### Values of band gap, mean nearest-neighbour distance, formation energy and density in crystals of space group R-3m that contain fluorine

Using Quantum ESPRESSO and PBE, we obtained the band gap, mean nearest-neighbour distance, formation energy and density of 14 crystals of space group R-3m that contain fluorine, listed in the table that follows.

| crystal | band gap (eV) | mean nearest-neighbour distance (Å) | formation energy (eV/atom) | density (g/cm³) |
|---|---|---|---|---|
| BaSrF4 | 6.525 | 2.570 | -3.894 | 4.5 |
| KYF4 | 7.133 | 2.317 | -3.709 | 3.4 |
| NaYF4 | 6.746 | 2.277 | -3.657 | 3.6 |
| LiYF4 | 6.821 | 2.252 | -3.611 | 3.6 |
| LiAlF4 | 6.337 | 1.964 | -3.044 | 3.1 |
| LiGaF4 | 4.354 | 2.016 | -2.532 | 4.0 |
| NaBiF4 | 4.473 | 2.367 | -2.519 | 5.4 |
| K4CrPtF12 | 0.000 | 2.142 | -2.445 | 3.5 |
| K4MnPtF12 | 2.213 | 2.135 | -2.433 | 3.5 |
| LiHF2 | 8.041 | 1.374 | -2.328 | 2.2 |
| Ca2PF | 1.179 | 2.783 | -2.019 | 2.5 |
| Ca2AsF | 0.851 | 2.834 | -1.970 | 3.2 |
| CuBiF4 | 0.778 | 2.350 | -1.777 | 6.5 |
| CuAsF4 | 0.687 | 2.122 | -1.442 | 4.7 |

LiHF2 has the largest band gap in the table, at 8.041 eV, and K4CrPtF12 has the smallest band gap, at 0.000 eV. Crystals with a higher formation energy tend to have a smaller band gap, though not necessarily without exceptions. LiHF2 and LiAlF4 run against this pattern. LiHF2 has the higher formation energy (-2.328 eV/atom vs. -3.044 eV/atom), and still its band gap, 8.041 eV, is larger than the 6.337 eV found for LiAlF4. Of the crystals listed, 3 contain yttrium. Their band gap averages 6.900 eV, against 3.222 eV for the remaining ones. Down the group, the band gap shows no steady trend: LiYF4 6.821 eV, NaYF4 6.746 eV, KYF4 7.133 eV.